Crystals of space group R-3m: computed mean nearest-neighbour distance and density

For 10 crystals of space group R-3m, the mean nearest-neighbour distance and density given here come from PET-OMat-S calculations run in UPET. Unlike the other columns, the mean atomic mass follows directly from the formula.

| crystal | mean nearest-neighbour distance (Å) | density (g/cm³) | mean atomic mass (u) |
|---|---|---|---|
| MnAl2CoPt4 | 2.6304 | 13.6 | 119 |
| Pt3Te4 | 2.6657 | 10.5 | 157 |
| Cu5Ru2 | 2.5774 | 9.8 | 74 |
| Pb4SeS3 | 3.0187 | 7.5 | 125 |
| GeSb2Te4 | 3.0357 | 6.5 | 118 |
| LiDySe2 | 2.8502 | 5.8 | 82 |
| YTlS2 | 2.8856 | 5.6 | 89 |
| Ga | 2.5788 | 5.1 | 70 |
| NaGaO2 | 2.1353 | 4.8 | 31 |
| Si3C2 | 1.9519 | 3.1 | 22 |

The mean nearest-neighbour distance ranges from 1.9519 Å for Si3C2 to 3.0357 Å for GeSb2Te4. In general, the mean nearest-neighbour distance is larger where the mean atomic mass is higher. The tendency does not hold for Pt3Te4 and GeSb2Te4. With a higher mean atomic mass (157 u against 118 u), Pt3Te4 still has a smaller mean nearest-neighbour distance (2.6657 Å against 3.0357 Å). MnAl2CoPt4 is also an exception: its mean atomic mass of 119 u is higher than the 82 u of LiDySe2, yet its mean nearest-neighbour distance of 2.6304 Å is smaller than that of LiDySe2 (2.8502 Å).